Table of substitution energy and change in volume per atom for point defects in crystals that contain arsenic

Listed are 10 point defects in crystals that contain arsenic with their substitution energy and change in volume per atom, all calculated with PBEsol as implemented in VASP.

| crystal | crystal structure | defect | substitution energy (eV) | change in volume (%) |
|---|---|---|---|---|
| Al2AsP | R3m | Bi-doped, cell of 52 atoms | 1.6 | 1.2 |
| GaAlAs2 | R3m | Mg-doped, cell of 28 atoms | 0.8 | 1.0 |
| B3BiSbAs | P3m1 | Se-doped, cell of 24 atoms | 1.2 | 1.0 |
| In2Pt8As | P4/mmm | Pb-doped, cell of 44 atoms | 1.2 | 0.5 |
| AlInAsP | P3m1 | Si-doped, cell of 36 atoms | 1.5 | 0.1 |
| AlGaAsP | P3m1 | Si-doped, cell of 32 atoms | 1.2 | -0.3 |
| Al4Sb3As | P-43m | Ge-doped, cell of 32 atoms | 0.7 | -1.4 |
| AlIn5As4P2 | Pmm2 | Zn-doped, cell of 24 atoms | 0.5 | -2.2 |
| GaAs | zinc blende | N-doped, cell of 32 atoms | 0.8 | -4.0 |
| In3AsPN | P3m1 | C-doped, cell of 24 atoms | 2.4 | -4.0 |

No clear link between substitution energy and change in volume per atom appears among these crystals. The substitution energies span 0.5 eV (Zn-doped AlIn5As4P2) to 2.4 eV (C-doped In3AsPN). The 5 crystals that contain phosphorus have a mean substitution energy of 1.4 eV, the others one of 0.9 eV. Each defect is neutral, and atoms that are added or removed are exchanged with the pure elements.